We calculated the mean nearest-neighbour distance, formation energy and density of 11 crystals of space group Amm2. The method was PBE, and the program was VASP 6.6.1. The column for mean atomic mass needs no calculation. The formula of each crystal determines it.

```
crystal       mean nearest-neighbour distance (Å)  mean atomic mass (u)  formation energy (eV/atom)  density (g/cm³)
Y4ZrHfO10                                    2.13                    49                      -3.579              5.2
BaSrHfTiO6                                   2.11                    55                      -3.248              6.6
KLaZr2O6                                     2.20                    46                      -3.221              5.2
MgZnGe4O10                                   1.89                    34                      -1.693              5.0
K4BiSbO5                                     2.29                    52                      -1.347              3.7
Sc2Al2GaInN6                                 2.07                    34                      -0.855              5.4
Ni2Pd2Pt2Si3                                 2.41                    89                      -0.593             10.8
SrZrGaSb                                     2.92                    93                      -0.436              5.6
LiCu3O8                                      1.77                    27                      -0.262              3.9
Al13Co2Pb                                    2.63                    42                       0.073              4.2
Ga4Sb3N                                      2.34                    82                       0.077              5.5
```

The mean atomic mass generally increases with the mean nearest-neighbour distance. This holds for most, though not necessarily all, of the crystals. Compare Al13Co2Pb with BaSrHfTiO6. The mean nearest-neighbour distance is 2.63 Å for Al13Co2Pb and 2.11 Å for BaSrHfTiO6. The mean atomic mass, however, is 42 u for Al13Co2Pb and 55 u for BaSrHfTiO6, so that of Al13Co2Pb is lower. Of all crystals listed, SrZrGaSb has the largest mean nearest-neighbour distance (2.92 Å). LiCu3O8 has the smallest mean nearest-neighbour distance (1.77 Å).